## Calculated band gaps of crystals that contain hydrogen

I calculated the band gaps of 6 crystals that contain hydrogen with vdW-DF2, using SIESTA, and put the results in the table below. The crystal structures come from a prior PBE relaxation. The average atomic mass is fixed by the formula, so it doesn't depend on the calculations.

```
crystal         band gap (eV)  mean atomic mass (u)
NaAlH4 (I-4m2)          2.737                     9
KAlH4 (I-4m2)           3.990                    12
RbAlH4 (I-4m2)          4.324                    19
CsAlH4 (I-4m2)          4.726                    27
K2HCl (R-3m)            3.779                    29
AlTlH4 (I-4m2)          2.704                    39
```

In this set, the band gap and the mean atomic mass don't seem to be connected in any obvious way. NaAlH4 and AlTlH4 have nearly the same band gap (2.737 eV and 2.704 eV), but their mean atomic mass differs clearly: 9 u against 39 u.